Computed band gaps of crystals of space group I4/mmm that contain arsenic

This log entry collects the band gaps of 7 crystals of space group I4/mmm that contain arsenic, calculated at the HSE06 level in VASP 6.6.1. Structures were relaxed beforehand with r2SCAN. Unlike the other columns, the mean atomic mass was not obtained from the calculations. It follows from the formula.

| crystal | mean atomic mass (u) | band gap (eV) |
|---|---|---|
| BaMg2As2 | 67.2 | 1.134 |
| Ca4As2O | 46.6 | 1.966 |
| K5Cd2As3 | 64.5 | 0.186 |
| BaBe2As2 | 61.0 | 0.747 |
| Cs5Cd2As3 | 111.4 | 0.000 |
| Rb5Cd2As3 | 87.7 | 0.000 |
| Na5Cd2As3 | 56.5 | 0.592 |

Set side by side, mean atomic mass and band gap mostly run against each other, a higher mean atomic mass going with a smaller band gap. An exception is BaMg2As2 against Na5Cd2As3. Its mean atomic mass is higher (67.2 u against 56.5 u), yet its band gap is larger (1.134 eV against 0.592 eV).